Computed lattice parameter a and lattice parameter b of crystals of space group Pmc2_1 that contain phosphorus

For 10 crystals of space group Pmc2_1 that contain phosphorus, the lattice parameter a and lattice parameter b were calculated with PET-MAD-S 1.6 in UPET and collected in the table below. The mean atomic mass was worked out from the formula and was not part of the computed results.

```
crystal  mean atomic mass (u)  a (Å)  b (Å)
Ga2PN                      46   3.50  6.100
In2PN                      69   3.83  6.655
Co2AsP                     56   3.34  5.698
GaBP2                      36   3.46  6.185
Al2PN                      25   3.45  6.078
Fe2SiP                     43   2.84  5.920
GaAlP2                     40   3.86  6.673
Ru2AsP                     77   3.30  6.277
AlGaAsP                    51   3.93  6.799
Mo2AsP                     74   3.31  6.408
```

The lattice parameter b ranged from 5.698 Å for Co2AsP to 6.799 Å for AlGaAsP. In most pairs of crystals, the one with the larger lattice parameter b also had the larger lattice parameter a.

Not every pair followed it. Ru2AsP had a larger lattice parameter b than Al2PN (6.277 Å against 6.078 Å), but a lattice parameter a of 3.30 Å, which was smaller than the 3.45 Å of Al2PN. Along Al2PN 6.078 Å, Ga2PN 6.100 Å, In2PN 6.655 Å, one element moved down its group while the others stayed the same, and each step raised the lattice parameter b. The 3 crystals that contain aluminium averaged 6.517 Å in lattice parameter b, while all other crystals averaged 6.178 Å.